### The density, elastic constant C12 and elastic constant C33 of crystals of space group R-3m

Using SevenNet 0.13.0 and SevenNet-l3i5, we calculated the density, elastic constant C12 and elastic constant C33 for 9 crystals of space group R-3m, and the table shows the results. Calculations like these cannot tell us whether all of these crystals can actually be made, and some of them exist only on paper.

```
crystal,density (g/cm³),C12 (GPa),C33 (GPa)
TiSnO2,4.845,81.1,36.9
Ba2CuO2F,4.750,41.5,44.1
AgHF2,4.090,36.9,58.3
BePbS2,6.266,95.1,153.5
Cu2SeO,7.162,142.0,171.3
MgZn4Cd3O8,6.799,203.4,232.5
Nb2CO,7.663,114.2,261.7
Nb2W3,14.565,207.7,326.1
Hf2Cr3CN4,9.482,253.8,427.8
```

There is a clear tendency here for a higher density to come with a higher elastic constant C33. The trend does not hold for TiSnO2 and AgHF2. With 4.845 g/cm³ against 4.090 g/cm³, TiSnO2 is the one whose density is higher, but its elastic constant C33 is lower (36.9 GPa against 58.3 GPa). No crystal in the table exceeds the elastic constant C33 of Hf2Cr3CN4, at 427.8 GPa, and none falls below that of TiSnO2, at 36.9 GPa.